### Films that contain antimony, electron affinity and ionisation energy

For each of 11 films that contain antimony, the electron affinity and ionisation energy were calculated with r2SCAN, using VASP 6.6.1, and are entered in the table. Geometries: taken from a prior relaxation with PBEsol.

| crystal | crystal structure | film | electron affinity (eV) | ionisation energy (eV) |
|---|---|---|---|---|
| Na3Sb(0001) | P6_3/mmc | 18.9 Å | 1.9 | 2.904 |
| SrCd2SbP(11-20) | – | 9 Å, P at the surface | 2.8 | 3.770 |
| SrCuSb(11-20) | P6_3/mmc | 6.7 Å | 3.3 | 3.920 |
| SrCd2Sb2(11-20) | P-3m1 | 7.1 Å | 3.4 | 4.109 |
| CaMg2Sb2(0001) | – | 8 Å, Mg at the surface | 2.3 | 4.124 |
| InSb(110) | – | 9 Å, Sb at the surface | 3.8 | 4.738 |
| InBSbP(11-20) | P3m1 | 7.8 Å | 3.9 | 4.883 |
| GaInSbAs(11-20) | P3m1 | 8.6 Å | 3.8 | 5.053 |
| Ga2In2SbAs3(11-20) | R3m | 8.5 Å | 3.8 | 5.070 |
| AlInSbAs(11-20) | R3m | 8.7 Å | 4.0 | 5.163 |
| In2SbP(11-20) | P3m1 | 4.4 Å | 3.6 | 5.433 |

- Most crystals with a higher ionisation energy have a larger electron affinity too, but the trend is not strict.
- In2SbP(11-20) goes against this: its ionisation energy is higher than that of InBSbP(11-20) (5.433 eV against 4.883 eV), yet its electron affinity of 3.6 eV is smaller than the 3.9 eV of InBSbP(11-20).
- The same happens with CaMg2Sb2(0001) against SrCuSb(11-20). CaMg2Sb2(0001) shows the higher ionisation energy, 4.124 eV to 3.920 eV, while its electron affinity of 2.3 eV is smaller than the 3.3 eV of SrCuSb(11-20).
- Range of ionisation energy: from 2.904 eV for Na3Sb(0001) up to 5.433 eV for In2SbP(11-20).
- Taking only the 6 crystals that contain indium gives a mean ionisation energy of 5.057 eV. All other entries give 3.765 eV.
- Matching ionisation energy does not mean matching electron affinity here. SrCd2Sb2(11-20) (4.109 eV) has an electron affinity of 3.4 eV, CaMg2Sb2(0001) (4.124 eV) one of 2.3 eV.